We calculated the mean nearest-neighbour distance and surface energy of 19 films that contain silver with PET-MAD-S 1.6, using UPET. The table collects the results.

| crystal | crystal structure | film | mean nearest-neighbour distance (Å) | surface energy (J/m²) |
|---|---|---|---|---|
| LiAgF2(100) | Pmn2_1 | 6.3 Å | 1.9146 | 0.4 |
| GaAgO2(11-20) | R-3m | 6.0 Å | 1.9283 | 1.0 |
| BaTiAg2Se4(001) | I222 | 12.6 Å | 2.5718 | 0.3 |
| LaZnAgAs2(11-20) | P3m1 | 8.6 Å | 2.6110 | 0.8 |
| AlAg(11-20) | WC type | 5.8 Å | 2.6793 | 1.0 |
| AgW3(010) | Cmmm | 6.6 Å | 2.6855 | 2.7 |
| LiAg(10-10) | NiAs type | 12.7 Å | 2.7158 | 0.7 |
| CaAgAs(11-20) | P6_3/mmc | 4.4 Å | 2.7202 | 0.9 |
| SrAgBiSe3(010) | P2_1/m | 6.3 Å | 2.7220 | 0.6 |
| Al6Ag(11-20) | R-3 | 7.5 Å | 2.7333 | 1.1 |
| In4CuAg(100) | I422 | 10.2 Å | 2.7371 | 0.6 |
| MgAlAg2(110) | Heusler | 4.6 Å | 2.7399 | 0.9 |
| BaAgAs(11-20) | P6_3/mmc | 4.6 Å | 2.7921 | 0.7 |
| CdAg(11-20) | WC type | 6.0 Å | 2.8122 | 0.8 |
| InAg(11-20) | WC type | 11.1 Å | 2.8478 | 0.5 |
| In2Ag(101) | I4/mcm | 6.5 Å | 2.8516 | 0.6 |
| AgAu2Sn(001) | Cmcm | 4.9 Å | 2.8649 | 0.6 |
| ZrAg(110) | P4/nmm | 4.9 Å | 2.8682 | 1.5 |
| ThAg2(11-20) | P6/mmm | 7.2 Å | 2.9356 | 1.3 |

In this table the mean nearest-neighbour distance and the surface energy show no clear relation.